**Crystals that contain aluminium: volume per atom, maximum atomic spin moment and density of states near the Fermi level**

Here we list 6 crystals that contain aluminium together with their volume per atom, maximum atomic spin moment and density of states near the Fermi level. The values are results of PBEsol calculations that we run in Quantum ESPRESSO.

| crystal | structure | volume per atom (Å³) | max. spin moment of an atom (μB) | DOS within 0.2 eV of the Fermi level (states/eV per atom) |
|---|---|---|---|---|
| Al3CoNiRh | P3m1 | 12.142 | 0.3 | 0.65 |
| AlNi6Cu | P4/mmm | 10.732 | 0.5 | 1.07 |
| AlCo | Cm | 11.720 | 0.7 | 0.84 |
| Mn4AlGa3 | Pmmm | 12.755 | 2.4 | 0.48 |
| Mn3Al | I4/mmm | 11.964 | 2.5 | 0.95 |
| La2MnAlSe6 | Fm-3m | 22.905 | 3.3 | 0.25 |

Of all crystals in the table, AlNi6Cu has the highest density of states near the Fermi level (1.07 states/eV per atom) and La2MnAlSe6 the lowest (0.25 states/eV per atom). Most crystals that have a higher density of states near the Fermi level show a smaller volume per atom. The tendency does not hold for Mn3Al and AlCo. With 0.95 states/eV per atom against 0.84 states/eV per atom, Mn3Al has the higher density of states near the Fermi level, yet its volume per atom (11.964 Å³) is larger than that of AlCo (11.720 Å³). Averaging the density of states near the Fermi level gives 0.56 states/eV per atom over the 3 crystals that contain manganese and 0.85 states/eV per atom over the others.